This brief covers 11 crystals of space group P4mm. The formation energy, lattice parameter a and density of states near the Fermi level in the table come from my r2SCAN+D3(BJ) calculations in the unnamed plane-wave code.

```
crystal      formation energy (eV/atom)  a (Å)  DOS within 0.2 eV of the Fermi level (states/eV per atom)
CuSnO2                            -0.90   3.78                                                      0.235
ZnCu2SnO4                         -0.88   3.83                                                      0.263
NbAlRhRu                          -0.69   2.99                                                      0.592
NbGaRhRu                          -0.51   3.01                                                      0.627
Y3Ti3Al2C2                        -0.42   4.51                                                      0.657
NbCuRhRu                          -0.25   3.15                                                      0.384
La3Ti3Al2C2                       -0.24   4.48                                                      0.693
Ti2CuRu                           -0.23   3.14                                                      0.863
Ta2CuRu                           -0.14   3.19                                                      0.421
LiSc                               0.12   3.32                                                      1.113
CuRuMo2                            0.22   3.17                                                      0.930
```

For formation energy, the range runs from -0.90 eV/atom for CuSnO2 up to 0.22 eV/atom for CuRuMo2. Crystals with a higher formation energy mostly have a higher density of states near the Fermi level as well, though not in every case. Ta2CuRu and Y3Ti3Al2C2 do not fit the tendency. With -0.14 eV/atom against -0.42 eV/atom, Ta2CuRu has the higher formation energy, while its density of states near the Fermi level of 0.421 states/eV per atom is lower than the 0.657 states/eV per atom of Y3Ti3Al2C2.